## Crystals of space group P-3m1: elastic constant C11 and Young's modulus from calculations

Each row is one of 15 crystals of space group P-3m1, and the columns give the elastic constant C11 and Young's modulus. The numbers are calculated, using PBEsol as implemented in VASP.

| crystal | C11 (GPa) | Young's modulus (GPa) |
|---|---|---|
| Ti2InN3 | 448.3 | 352.44 |
| Ir3Si2 | 443.4 | 298.53 |
| Sc5AlN6 | 435.7 | 382.71 |
| Y2AlN3 | 320.1 | 248.31 |
| Lu2O3 | 272.3 | 134.56 |
| Ti3MoGe2 | 235.1 | 122.82 |
| Al3NiCu | 234.2 | 211.66 |
| Ti3Ni2 | 187.0 | 90.32 |
| SrCa2F6 | 130.0 | 99.24 |
| Mg3Te2Se | 100.5 | 87.51 |
| Ge2PbTe3 | 100.2 | 92.24 |
| Y3Si2I | 83.8 | 67.35 |
| BaPb2As2 | 56.4 | 20.68 |
| CsAu3S2 | 25.0 | 14.44 |
| Rb2PtSi2 | 18.6 | 23.25 |

Roughly speaking, the crystals that have the higher Young's modulus are also the ones with the higher elastic constant C11, though there are exceptions. Not every pair fits. For Sc5AlN6 the Young's modulus is 382.71 GPa and for Ti2InN3 it is 352.44 GPa, so Sc5AlN6 is ahead there. Its elastic constant C11, however, is lower: 435.7 GPa for Sc5AlN6, 448.3 GPa for Ti2InN3. The Young's modulus spans from 14.44 GPa for CsAu3S2 up to 382.71 GPa for Sc5AlN6.